We calculated the maximum atomic spin moment, maximum shift of a host atom and outward shift of the neighbours of 7 point defects in crystals that contain potassium with PBE, using GPAW, and collect the values below.

```
crystal,crystal structure,defect,max. spin moment of an atom (μB),max. shift of a host atom (Å),mean outward shift of neighbours (Å)
KNaCl2,R-3m,"Na vacancy, cell of 27 atoms",0.049,0.2,0.22
K4Li2AsP,Amm2,"Li vacancy, −3% biaxial strain in the (001) plane, cell of 31 atoms",0.150,0.2,0.19
KNa2AuO2,Pnnm,"K vacancy, cell of 23 atoms",0.099,0.2,0.14
K2PtH6,Fm-3m,"K vacancy, cell of 35 atoms",0.019,0.1,0.11
CsKTeCl6,F-43m,"Cs vacancy, cell of 35 atoms",0.031,0.0,0.01
K4ZnP2,R-3m,"K vacancy (10-fold site), cell of 27 atoms",0.048,0.4,-0.12
KBiF6,Ia-3,"Bi vacancy, cell of 31 atoms",0.637,1.3,-0.47
```

The Bi vacancy in KBiF6 reaches the largest maximum atomic spin moment in the table (0.637 μB), while the K vacancy in K2PtH6 has the smallest (0.019 μB). Crystals with a larger maximum shift of a host atom mostly have a larger maximum atomic spin moment as well. An exception appears between the K vacancy in K4ZnP2 (maximum shift of a host atom 0.4 Å, maximum atomic spin moment 0.048 μB) and the Li vacancy in K4Li2AsP (maximum shift of a host atom 0.2 Å, maximum atomic spin moment 0.150 μB). The maximum shift of a host atom is larger for the K vacancy in K4ZnP2, but its maximum atomic spin moment is smaller.